### Crystals of space group C2/c, minimum direct gaps

This table lists the minimum direct gaps of 9 crystals of space group C2/c, which I calculated with r2SCAN in GPAW 26.7.0. The structures used here had already been relaxed with PBE. Unlike the other columns, the mean atomic mass needs no calculation beyond the formula.

```
crystal  mean atomic mass (u)  minimum direct gap (eV)
MgSiO3                  20.08                    5.486
MgP2O6                  20.25                    6.335
MgTiO3                  24.03                    4.372
ZnP2O6                  24.81                    5.439
Li2ZrO3                 25.52                    4.456
CdP2O6                  30.04                    4.588
LiTaO3                  47.18                    4.683
CsGaS2                  66.69                    3.533
Cs4SnO4                 79.37                    2.928
```

I find the largest minimum direct gap for MgP2O6 (6.335 eV) and the smallest minimum direct gap for Cs4SnO4 (2.928 eV). On the whole, a larger minimum direct gap goes with a lower mean atomic mass in this table. Against this tendency, the mean atomic mass of LiTaO3 (47.18 u) is higher than that of MgTiO3 (24.03 u), although LiTaO3 has a larger minimum direct gap (4.683 eV against 4.372 eV). The 3 crystals that contain phosphorus have a mean minimum direct gap of 5.454 eV, the others one of 4.243 eV.